The table below lists the band gaps of 9 crystals of space group Cm, calculated with PBEsol+D3(BJ) in SIESTA 5.4.2. All structures were first relaxed using r2SCAN, and the present calculations were performed on these relaxed structures. The column for mean atomic mass is derived from the chemical formulae rather than from the calculations.

```
crystal      mean atomic mass (u)  band gap (eV)
In5As4P                        90          0.000
AlIn2BSb4                      94          0.000
In2CdSnAs3P                    90          0.000
AlIn2BAs4                      71          0.000
AlIn2BP4                       49          0.261
AlIn2BN4                       40          0.746
Ga5As4P                        68          0.791
Al2GaInN4                      37          1.578
Al3B5N8                        15          3.160
```

On the whole, a higher mean atomic mass is accompanied by a smaller band gap. An exception is Ga5As4P. Its mean atomic mass (68 u) is higher than that of AlIn2BP4 (49 u), yet its band gap, 0.791 eV, is larger than the 0.261 eV of AlIn2BP4. The 3 crystals that contain nitrogen have a mean band gap of 1.828 eV, compared with 0.175 eV for the remaining ones.